### Calculated defect formation energy, outward shift of the neighbours, maximum shift of a host atom and maximum gap near the Fermi level of point defects in crystals that contain gallium

This table holds calculated values of the defect formation energy, outward shift of the neighbours, maximum shift of a host atom and maximum gap near the Fermi level for 13 point defects in crystals that contain gallium. All calculations used PBEsol and were run in VASP 6.6.1.

```
crystal,crystal structure,defect,defect formation energy (eV),mean outward shift of neighbours (Å),max. shift of a host atom (Å),max. gap near the Fermi level (eV)
Ga3AlN4,Pm,"Al-on-Ga antisite (site 1 of 3), cell of 32 atoms",-1.75,0.0,0.051,2.47
AlGaIn2AsP3,Amm2,"Al-on-In antisite, cell of 32 atoms",-0.67,-0.1,0.142,0.77
Ga2CdO4,spinel,"Ga-on-Cd antisite, cell of 28 atoms",-0.63,-0.2,0.204,1.45
GaIn5P6,P-4m2,"Ga-on-In antisite (site 1 of 3), cell of 24 atoms",-0.29,-0.1,0.146,0.62
Ga6As5P,P3m1,"P-on-As antisite (site 1 of 5), cell of 36 atoms",-0.16,-0.1,0.074,0.58
Ga2In4Se5S,–,"Ga-on-In antisite (site 2 of 4), sheet, cell of 36 atoms",-0.15,-0.2,0.179,1.67
AlGa2InP4,Cm,"In-on-Al antisite, cell of 32 atoms",0.91,0.1,0.142,1.01
GaInO3,R-3,"In-on-Ga antisite, cell of 40 atoms",1.03,0.1,0.157,1.68
GaAlN2,Cm,"Ga-on-Al antisite (site 2 of 3), cell of 36 atoms",1.79,0.0,0.052,2.84
Al6GaP7,R3m,"Al-on-P antisite (site 7 of 7), cell of 42 atoms",4.34,0.2,0.258,0.31
AlGaIn2O6,Cm,"O vacancy (next to 1 Al and 2 Ga), cell of 29 atoms",4.44,-0.1,0.248,1.84
CrGaO3,R3c,"O vacancy, cell of 39 atoms",4.84,-0.1,0.378,0.57
GaInN2,P-4m2,"N-on-Ga antisite, cell of 32 atoms",6.58,0.1,0.378,0.52
```

The defect formation energy and the maximum shift of a host atom broadly follow each other in this table: where one is higher, the other is mostly larger. An example that does not fit is the Ga-on-Al antisite in GaAlN2, whose defect formation energy (1.79 eV) is higher than that of the Ga-on-Cd antisite in Ga2CdO4 (−0.63 eV), although its maximum shift of a host atom (0.052 Å) is smaller than that of the Ga-on-Cd antisite in Ga2CdO4 (0.204 Å).

All defects here are neutral. Their energies refer to atoms exchanged with the pure elements.